# Computed maximum atomic spin moment and density of states near the Fermi level in point defects in crystals that contain oxygen

We calculated the maximum atomic spin moment and density of states near the Fermi level of 9 point defects in crystals that contain oxygen with PBE in VASP 6.6.1 and give the results in the table. Before these calculations, the structures had been relaxed with PBEsol.

```
crystal    crystal structure                                         defect  max. spin moment of an atom (μB)  DOS within 0.4 eV of the Fermi level (states/eV per atom)
LiMg6MnO8             P4/mmm                     Cl-doped, cell of 32 atoms                              4.05                                                       0.07
MnInO3              P6_3/mmc                                       12.5% Sn                              3.78                                                       0.17
Cr2GaAuO4               C2/m  25% Rh, −1% biaxial strain in the (001) plane                              2.75                                                       0.19
Al2NiO4               spinel                     Sb-doped, cell of 28 atoms                              1.45                                                       0.27
V2O3                    R-3c                    V vacancy, cell of 39 atoms                              1.38                                                       0.54
VO2                 P4_2/mnm               H interstitial, cell of 25 atoms                              1.18                                                       0.46
CdNi2O4               I4_1/a                     Li-doped, cell of 28 atoms                              0.68                                                       0.37
CaIrO3                  Cmcm                     Ta-doped, cell of 30 atoms                              0.52                                                       0.37
SrRuO3                  Imma                                        16.7% N                              0.00                                                       0.35
```

No crystal here has a maximum atomic spin moment above that of Cl-doped LiMg6MnO8, which is 4.05 μB, and none has one below that of SrRuO3 with 16.7% N, which is 0.00 μB. Sorting by density of states near the Fermi level roughly sorts by maximum atomic spin moment as well, but in the opposite direction. One case against the tendency: the V vacancy in V2O3 has a density of states near the Fermi level of 0.54 states/eV per atom and SrRuO3 with 16.7% N one of 0.35 states/eV per atom, but the maximum atomic spin moment of the V vacancy in V2O3 (1.38 μB) is larger than that of SrRuO3 with 16.7% N (0.00 μB).